Below are calculated values of band gaps for 6 crystals that contain tin. The calculations used DD-RSH-CAM in VASP. Before these calculations, each structure had been relaxed with r2SCAN+rVV10. Unlike the other columns, the mean atomic mass follows directly from the formula.

```
crystal  structure  mean atomic mass (u)  band gap (eV)
SnSe          Pnma                  98.8          0.964
SnPbO2        Pbcm                  89.5          2.275
SnO         Pmn2_1                  67.4          2.375
SnPbO2        Pma2                  89.5          2.395
SnO           Pbcm                  67.4          2.437
SnS2     CdI2 type                  60.9          2.515
```

SnS2 has the largest band gap in the table, at 2.515 eV. SnSe has the smallest, at 0.964 eV. In this table, the band gap tends to be smaller where the mean atomic mass is higher. SnPbO2 (Pma2) and SnO (Pmn2_1) do not fit the tendency. The mean atomic mass is 89.5 u for SnPbO2 (Pma2) and 67.4 u for SnO (Pmn2_1). The band gap is 2.395 eV for SnPbO2 (Pma2) and 2.375 eV for SnO (Pmn2_1), so the band gap of SnPbO2 (Pma2) is larger.